## Crystals of space group Fmm2 that contain nitrogen: volume per atom and band gap

The table lists the volume per atom and band gap of 9 crystals of space group Fmm2 that contain nitrogen, as calculated with PBE+D3(BJ) in VASP.

| crystal | volume per atom (Å³) | band gap (eV) |
|---|---|---|
| AlB6AsN6 | 10.8 | 0.0 |
| ZrHf2TiBr4N4 | 20.4 | 1.4 |
| B6SbN7 | 10.1 | 0.0 |
| AlB6N7 | 9.4 | 3.2 |
| ScB6N7 | 9.3 | 1.7 |
| InB6N7 | 9.9 | 2.9 |
| AlB7N8 | 9.4 | 3.6 |
| AlB6PN6 | 10.6 | 0.0 |
| AlB6SbN6 | 11.4 | 0.0 |

The volume per atom ranges from 9.3 Å³ for ScB6N7 to 20.4 Å³ for ZrHf2TiBr4N4. A tendency is seen for the volume per atom to be smaller in crystals whose band gap is larger. An exception is ZrHf2TiBr4N4: its band gap is larger than that of B6SbN7 (1.4 eV against 0.0 eV), yet its volume per atom is larger (20.4 Å³ against 10.1 Å³). Replacing one element by the next in its group gives the series AlB6PN6 10.6 Å³, AlB6AsN6 10.8 Å³, AlB6SbN6 11.4 Å³. The volume per atom increases throughout.